### Calculated mean nearest-neighbour distance and minimum direct gap for crystals that contain hafnium

Let us work through a set of 10 crystals that contain hafnium. Their mean nearest-neighbour distance and minimum direct gap were calculated with the unnamed plane-wave code at the r2SCAN level and are listed below.

<table>
<tr><th>crystal</th><th>mean nearest-neighbour distance (Å)</th><th>minimum direct gap (eV)</th></tr>
<tr><td>HfRhBi (half-Heusler)</td><td>2.762</td><td>0.5</td></tr>
<tr><td>HfS2 (Fd-3m)</td><td>2.549</td><td>0.9</td></tr>
<tr><td>Zr3HfS8 (I-42m)</td><td>2.506</td><td>1.5</td></tr>
<tr><td>Zr2HfO6 (Immm)</td><td>2.194</td><td>4.1</td></tr>
<tr><td>Hf3SnO8 (P4/mmm)</td><td>2.192</td><td>2.4</td></tr>
<tr><td>SrHfO3 (Pnma)</td><td>2.171</td><td>4.8</td></tr>
<tr><td>ZrHf2TiO8 (R3m)</td><td>2.131</td><td>2.4</td></tr>
<tr><td>MgHfIn2O6 (P-3m1)</td><td>2.089</td><td>1.9</td></tr>
<tr><td>ZrHfTi2O8 (C222)</td><td>1.982</td><td>2.6</td></tr>
<tr><td>Y2HfSiO7 (Cm)</td><td>1.850</td><td>5.3</td></tr>
</table>

As a rule, a larger minimum direct gap tends to come with a smaller mean nearest-neighbour distance in this table, though not in every case. Compare Zr2HfO6 and MgHfIn2O6. Zr2HfO6 has the larger minimum direct gap, 4.1 eV against 1.9 eV. But its mean nearest-neighbour distance, 2.194 Å, is larger than the 2.089 Å of MgHfIn2O6. The largest mean nearest-neighbour distance in the table belongs to HfRhBi (2.762 Å). The smallest belongs to Y2HfSiO7 (1.850 Å).